For 19 crystals that contain palladium, the table gives the densities of states near the Fermi level as we calculate them with PBE, using CP2K. We relax the crystal structures with PBEsol before these calculations. The column of mean atomic masses needs no calculation, since the formula fixes it.

| crystal | mean atomic mass (u) | DOS within 0.2 eV of the Fermi level (states/eV per atom) |
|---|---|---|
| Pd2SiGe (Pmc2_1) | 78 | 0.245 |
| NiPdSn2 (Pmn2_1) | 101 | 0.264 |
| Ni2PdPtGe4 (Pm) | 89 | 0.271 |
| NiPdGe2 (P2_1/m) | 78 | 0.321 |
| TiPdSi2 (P2_1/m) | 53 | 0.329 |
| Ag2PdSn (Pmmn) | 110 | 0.355 |
| NiAu2PdSi4 (Pm) | 84 | 0.368 |
| Pd3TeO6 (R3) | 54 | 0.389 |
| Cu2Pd (P-3m1) | 78 | 0.411 |
| LaZnPd2 (P6_3/mmc) | 104 | 0.412 |
| BaPd2As2 (I4/mmm) | 100 | 0.436 |
| Pd4GeSn (P-6m2) | 103 | 0.469 |
| NbPd3 (I4/mmm) | 103 | 0.470 |
| NiAuPdSn (P3m1) | 120 | 0.492 |
| Pd4GePb (P-6m2) | 118 | 0.509 |
| PdMoSi2 (P4/mmm) | 65 | 0.552 |
| VPdSiGe (Pm) | 65 | 0.556 |
| LaPd5 (P6/mmm) | 112 | 0.827 |
| VNi2Pd3SiGe2 (Pm) | 73 | 0.829 |

We find no clear link between mean atomic mass and density of states near the Fermi level here. Pd2SiGe gives the lowest density of states near the Fermi level we find in this table, 0.245 states/eV per atom, while VNi2Pd3SiGe2 gives the highest density of states near the Fermi level, 0.829 states/eV per atom.